We look at the formation energy and density of states near the Fermi level of 15 crystals that contain gold. The numbers are calculated, not measured. The method is PBEsol, and the program is the unnamed code.

```
crystal,structure,formation energy (eV/atom),DOS within 0.2 eV of the Fermi level (states/eV per atom)
Au4W,I4/m,0.371,0.95
AuGe4,Ccce,0.090,0.38
AgAuPb3,C2,0.041,0.43
InAu4,P-6m2,0.024,0.29
Cu4AuSn,F-43m,-0.012,0.36
Cu2AuSn,Amm2,-0.016,0.26
Nb3Au,Cmmm,-0.115,0.68
AlAuTe2,P3m1,-0.133,0.27
TiZnAu6,P4/mmm,-0.150,0.89
AuPdSiSb,P3m1,-0.163,0.40
Li2Mg4CoAu,R-3m,-0.170,0.53
AuSn,NiAs type,-0.210,0.32
InAuPd2Sn2,P-3m1,-0.298,0.37
LiScAuSn,F-43m,-0.568,0.54
Th2AlAu3,P-6m2,-0.662,0.82
```

Au4W has the highest formation energy here, 0.371 eV/atom. Th2AlAu3 has the lowest, -0.662 eV/atom. There is no clear tendency linking the density of states near the Fermi level to the formation energy here.